## Films that contain gallium: calculated surface energy and mean nearest-neighbour distance

Calculated values of the surface energy and mean nearest-neighbour distance are reported for 12 films that contain gallium. UPET was used throughout, with PET-MAD-S 1.6+D3(BJ) as the method.

| crystal | crystal structure | film | surface energy (J/m²) | mean nearest-neighbour distance (Å) |
|---|---|---|---|---|
| Ga2O3(0001) | R-3c | 9.0 Å | 1.45 | 1.87 |
| Al2GaP3(11-20) | P3m1 | 7.8 Å | 1.12 | 2.32 |
| CaGa2P2(11-20) | P6_3/mmc | 7.7 Å | 1.09 | 2.41 |
| AlGaO3(100) | C2/m | 17.7 Å | 1.05 | 1.84 |
| GaB2As3(100) | Imm2 | 3.6 Å | 0.93 | 2.06 |
| GaP(10-10) | wurtzite | 6.6 Å | 0.91 | 2.29 |
| GaIn2As3(100) | Imm2 | 6.3 Å | 0.76 | 2.51 |
| AlGa2Sb2As(010) | Imm2 | 8.6 Å | 0.74 | 2.54 |
| Al2Ga3InSb6(010) | Cm | 13.1 Å | 0.73 | 2.66 |
| GaInAsP(11-20) | P3m1 | 6.1 Å | 0.71 | 2.42 |
| AlGa2InSb4(11-20) | P3m1 | 8.8 Å | 0.61 | 2.65 |
| GaCuSe2(110) | I-42d | 5.9 Å | 0.58 | 2.35 |

Among the crystals considered, Ga2O3(0001) has the highest surface energy, at 1.45 J/m², while the lowest surface energy, 0.58 J/m², is obtained for GaCuSe2(110). A higher surface energy is generally accompanied by a smaller mean nearest-neighbour distance, although the trend is not strict. A deviation is observed for AlGa2Sb2As(010) compared with GaCuSe2(110). Its surface energy is higher (0.74 J/m² against 0.58 J/m²), but its mean nearest-neighbour distance (2.54 Å) is larger than that of GaCuSe2(110) (2.35 Å). The 4 crystals that contain indium have a mean surface energy of 0.70 J/m², compared with 0.98 J/m² for the others.